# Calculated band gap, ionisation energy and electron affinity for films that contain oxygen

This page collects calculated values of band gap, ionisation energy and electron affinity for 12 films that contain oxygen. All calculations were carried out in SIESTA with PBEsol. Before these calculations, all structures were relaxed with PBE.

| crystal | crystal structure | film | band gap (eV) | ionisation energy (eV) | electron affinity (eV) |
|---|---|---|---|---|---|
| SiGeO4(010) | P2_1/c | 10.9 Å | 2.58 | 8.241 | 5.666 |
| CaWO4(001) | I4_1/a | 8.6 Å | 3.84 | 7.458 | 3.622 |
| ScAl3O6(10-10) | P-3m1 | 10.9 Å | 3.10 | 6.304 | 3.200 |
| ZrTiO4(100) | C2/m | 5.1 Å | 2.22 | 5.745 | 3.529 |
| ScZnInO4(11-20) | R3m | 5.2 Å | 1.67 | 5.314 | 3.645 |
| SrHfO3(100) | I4/mcm | 8.7 Å | 3.67 | 5.695 | 2.021 |
| HfSnO4(001) | P2_1/c | 5.4 Å | 2.23 | 6.743 | 4.510 |
| MgZnO2(11-20) | R-3m | 6.1 Å | 0.91 | 4.800 | 3.894 |
| ZrHfO4(001) | P2_1 | 15.9 Å | 3.22 | 4.179 | 0.959 |
| SiO2(001) | P4_2/mnm | 5.4 Å | 3.96 | 7.963 | 4.001 |
| LaAgSO(100) | P4/nmm | 4.1 Å | 1.58 | 4.695 | 3.115 |
| Sr2ZrTiO6(100) | I4/m | 5.7 Å | 3.49 | 5.055 | 1.567 |

Among the crystals listed, SiGeO4(010) has the largest electron affinity, at 5.666 eV, while ZrHfO4(001) has the smallest, at 0.959 eV. A larger electron affinity usually goes with a higher ionisation energy in this table. The trend does not hold for MgZnO2(11-20) and ScAl3O6(10-10). Although the electron affinity of MgZnO2(11-20) is larger (3.894 eV compared with 3.200 eV), its ionisation energy of 4.800 eV is lower than the 6.304 eV of ScAl3O6(10-10).